Surface energy, work function and mean nearest-neighbour distance of films that contain sulfur

Calculations with PBE, run in the unnamed plane-wave code, provide the surface energy, work function and mean nearest-neighbour distance of the 10 films that contain sulfur listed below.

```json
[
  {"crystal": "Ni3S2(0001)", "crystal structure": "R32", "film": "4.8 Å", "surface energy (J/m²)": 1.2, "work function (eV)": 5.279, "mean nearest-neighbour distance (Å)": 2.182},
  {"crystal": "NbPS(001)", "crystal structure": "Immm", "film": "12.0 Å", "surface energy (J/m²)": 1.2, "work function (eV)": 5.115, "mean nearest-neighbour distance (Å)": 2.465},
  {"crystal": "CoMo2S4(001)", "crystal structure": "C2/m", "film": "5.4 Å", "surface energy (J/m²)": 1.6, "work function (eV)": 5.081, "mean nearest-neighbour distance (Å)": 2.235},
  {"crystal": "NaCr2S4(110)", "crystal structure": "P2/m", "film": "9.0 Å", "surface energy (J/m²)": 0.4, "work function (eV)": 5.026, "mean nearest-neighbour distance (Å)": 2.378},
  {"crystal": "MgHgS2(110)", "crystal structure": "P4/mmm", "film": "13.6 Å", "surface energy (J/m²)": 0.2, "work function (eV)": 4.859, "mean nearest-neighbour distance (Å)": 2.651},
  {"crystal": "TaTeS(001)", "crystal structure": "F-43m", "film": "16.0 Å", "surface energy (J/m²)": 0.2, "work function (eV)": 4.654, "mean nearest-neighbour distance (Å)": 2.567},
  {"crystal": "KBiS2(10-10)", "crystal structure": "R-3m", "film": "10.8 Å", "surface energy (J/m²)": 0.5, "work function (eV)": 4.435, "mean nearest-neighbour distance (Å)": 2.743},
  {"crystal": "TaPbS2(11-20)", "crystal structure": "P6_3/mmc", "film": "8.4 Å", "surface energy (J/m²)": 1.0, "work function (eV)": 3.961, "mean nearest-neighbour distance (Å)": 2.547},
  {"crystal": "TiS(10-10)", "crystal structure": "NiAs type", "film": "5.6 Å", "surface energy (J/m²)": 0.9, "work function (eV)": 3.911, "mean nearest-neighbour distance (Å)": 2.423},
  {"crystal": "CeS(110)", "crystal structure": "rock salt", "film": "16.1 Å", "surface energy (J/m²)": 1.2, "work function (eV)": 2.439, "mean nearest-neighbour distance (Å)": 2.815}
]
```

The work function is largest for Ni3S2(0001), with 5.279 eV, and smallest for CeS(110), with 2.439 eV. A larger mean nearest-neighbour distance is usually accompanied by a smaller work function in this table. Not every crystal fits. MgHgS2(110) has a larger mean nearest-neighbour distance than TiS(10-10) (2.651 Å against 2.423 Å), but a larger work function (4.859 eV against 3.911 eV).